### Table of maximum shift of a host atom and outward shift of the neighbours for point defects in crystals that contain tellurium

This entry collects maximum shift of a host atom and outward shift of the neighbours for 7 point defects in crystals that contain tellurium. None of the values is measured: I calculated all of them in the unnamed code with PBEsol.

| crystal | crystal structure | defect | max. shift of a host atom (Å) | mean outward shift of neighbours (Å) |
|---|---|---|---|---|
| Cd3Hg3Te4Se2 | Cm | Te vacancy (next to 3 Cd and 1 Hg), cell of 23 atoms | 1.7 | -0.12 |
| Pb6Te2Se3S | P3m1 | S vacancy, cell of 47 atoms | 0.2 | -0.03 |
| RuTe2 | Pa-3 | Ru vacancy, cell of 23 atoms | 0.0 | 0.01 |
| Cd6TeSe5 | P3m1 | Se vacancy (site 2 of 5), cell of 35 atoms | 1.0 | -0.46 |
| Mg4Hg2Te3Se3 | P3m1 | Mg-on-Hg antisite (next to 4 Te), cell of 48 atoms | 0.0 | -0.03 |
| Cd2Hg2TeSe3 | Pm | Te vacancy, cell of 31 atoms | 0.9 | -0.10 |
| Pb5Te4Se | I4/mmm | Pb-on-Te antisite (site 1 of 2), cell of 30 atoms | 0.2 | 0.01 |

Where one crystal has a larger maximum shift of a host atom than another, its outward shift of the neighbours is usually smaller. Compare the Pb-on-Te antisite in Pb5Te4Se and the Mg-on-Hg antisite in Mg4Hg2Te3Se3. Although the maximum shift of a host atom of the Pb-on-Te antisite in Pb5Te4Se (0.2 Å) is larger than that of the Mg-on-Hg antisite in Mg4Hg2Te3Se3 (0.0 Å), the outward shift of the neighbours of the Pb-on-Te antisite in Pb5Te4Se (0.01 Å) is larger than that of the Mg-on-Hg antisite in Mg4Hg2Te3Se3 (-0.03 Å). Taking only the 3 crystals that contain cadmium, I get a mean maximum shift of a host atom of 1.2 Å. For the rest the mean is 0.1 Å.